# A table of calculated electron affinity and band gap for films with (001) faces that contain oxygen

For 9 films with (001) faces that contain oxygen, the electron affinity and band gap were computed at the LAK level with VASP 6.6.1. The values are given in the table. Prior to these calculations, the structures were relaxed with PBEsol.

```
crystal         crystal structure    film  electron affinity (eV)  band gap (eV)
BaO(001)                rock salt  16.8 Å                   0.897           2.38
SrCO3(001)                   Pnma   4.2 Å                   0.932           4.38
CsSbO2(001)                  C2/c   9.4 Å                   1.779           2.77
HfO2(001)                  P2_1/c  10.3 Å                   3.291           4.21
AlGaCu2O4(001)               Pnnm   5.8 Å                   3.460           1.39
SiO2(001)                  rutile   9.4 Å                   3.757           3.33
SiGeO4(001)                P2_1/c   7.0 Å                   3.813           3.79
BiAsO4(001)                I4_1/a   5.8 Å                   4.246           3.34
GeO2(001)                I4_1/amd  11.4 Å                   6.372           0.53
```

No clear relation between the band gap and the electron affinity was found in this table. The extremes of the electron affinity were 6.372 eV for GeO2(001) and 0.897 eV for BaO(001).